Calculated formation energy and maximum atomic spin moment of crystals that contain cobalt

The values in this table come from LDA calculations in the unnamed code and cover the formation energy and maximum atomic spin moment of 10 crystals that contain cobalt.

| crystal | structure | formation energy (eV/atom) | max. spin moment of an atom (μB) |
|---|---|---|---|
| BaCoO2 | P3_121 | -1.912 | 2.1 |
| Mn2FeCoB4 | Pm | -0.493 | 1.4 |
| Fe3CoB2 | Fmm2 | -0.405 | 1.6 |
| MnAlCo2 | Heusler | -0.330 | 2.5 |
| Co7Si2Ge2 | P3m1 | -0.310 | 0.5 |
| Fe3CoNi8 | P2/m | -0.061 | 2.7 |
| MnFe5Co4 | P4/mmm | 0.050 | 2.6 |
| Co5NiPd2 | P3m1 | 0.084 | 1.7 |
| Mn2FeCo | Pmmm | 0.136 | 2.2 |
| CoIr3C | P4/mmm | 0.512 | 1.2 |

Of all entries, CoIr3C reaches the highest formation energy (0.512 eV/atom), while BaCoO2 shows the lowest (-1.912 eV/atom). The maximum atomic spin moment does not follow the formation energy in any clear way here.